# A table of band gap and maximum atomic spin moment for crystals of space group R3

Consider the 8 crystals of space group R3 in the table below, whose band gap and maximum atomic spin moment have been obtained from LDA calculations run in CP2K 2026.2. Before these calculations, the structures were relaxed with PBEsol, a different method. The mean atomic mass is simply obtained from the formula of each crystal, not from the calculations.

```json
[
  {"crystal": "ScFeBi2O6", "band gap (eV)": 0.97, "max. spin moment of an atom (μB)": 4.08, "mean atomic mass (u)": 61.5},
  {"crystal": "MnFeSb2O6", "band gap (eV)": 0.00, "max. spin moment of an atom (μB)": 3.62, "mean atomic mass (u)": 45.0},
  {"crystal": "Cu2SiGeO6", "band gap (eV)": 0.00, "max. spin moment of an atom (μB)": 0.62, "mean atomic mass (u)": 32.4},
  {"crystal": "AlNiBi2O6", "band gap (eV)": 0.00, "max. spin moment of an atom (μB)": 0.74, "mean atomic mass (u)": 60.0},
  {"crystal": "ZrTiMn2O6", "band gap (eV)": 0.43, "max. spin moment of an atom (μB)": 4.70, "mean atomic mass (u)": 34.5},
  {"crystal": "AlFeBi2O6", "band gap (eV)": 0.87, "max. spin moment of an atom (μB)": 4.09, "mean atomic mass (u)": 59.7},
  {"crystal": "Ni3SeO6", "band gap (eV)": 0.00, "max. spin moment of an atom (μB)": 1.51, "mean atomic mass (u)": 35.1},
  {"crystal": "Ti2MnSnO6", "band gap (eV)": 1.21, "max. spin moment of an atom (μB)": 4.68, "mean atomic mass (u)": 36.5}
]
```

Compare ZrTiMn2O6 and Ti2MnSnO6. Their maximum atomic spin moment is almost equal (4.70 μB and 4.68 μB), while the band gap is 0.43 eV for the first and 1.21 eV for the second. If we order the crystals by maximum atomic spin moment, the band gap mostly increases along the list, so a larger maximum atomic spin moment tends to come with a larger band gap. One exception is ZrTiMn2O6 compared with ScFeBi2O6. Its maximum atomic spin moment of 4.70 μB exceeds the 4.08 μB of ScFeBi2O6, while its band gap of 0.43 eV is smaller than the 0.97 eV of ScFeBi2O6. The band gaps here were calculated with LDA, which usually gives values smaller than measured ones.